## Table of change in volume per atom and distance to the site's neighbours for point defects in crystals that contain germanium

Calculations with PET-OMat-S in UPET provided the change in volume per atom and distance to the site's neighbours of the 7 point defects in crystals that contain germanium in the table.

\begin{tabular}{lrrrr}
\hline
crystal & crystal structure & defect & change in volume (\%) & mean distance to neighbours (Å) \\
\hline
Ge2SiN4 & P2\_1/m & 12.5\% O & 2.9 & 1.933 \\
Na2GeO3 & Cmc2\_1 & Sb-doped, cell of 36 atoms & 2.6 & 1.989 \\
Ge2SnN4 & Cc & Sb-doped, cell of 28 atoms & 2.6 & 2.083 \\
Si3Ge & Pmc2\_1 & Sb-doped, cell of 32 atoms & 1.5 & 2.599 \\
GeTe & R3m & 6.25\% Sb & 0.9 & 2.979 \\
Si7Ge3 & Imm2 & 16.7\% As & 0.2 & 2.478 \\
SiGe2 & P3m1 & 2.78\% As, +4.5\% biaxial strain in the (0001) plane & 0.1 & 2.550 \\
\hline
\end{tabular}

GeTe with 6.25% Sb has the largest distance to the site's neighbours of all entries, 2.979 Å, while Ge2SiN4 with 12.5% O has the smallest distance to the site's neighbours, 1.933 Å. In general, the change in volume per atom is smaller where the distance to the site's neighbours is larger. One deviation concerns Sb-doped Si3Ge and Si7Ge3 with 16.7% As: with 2.599 Å against 2.478 Å, Sb-doped Si3Ge has the larger distance to the site's neighbours, yet its change in volume per atom, 1.5 %, is larger than the 0.2 % of Si7Ge3 with 16.7% As.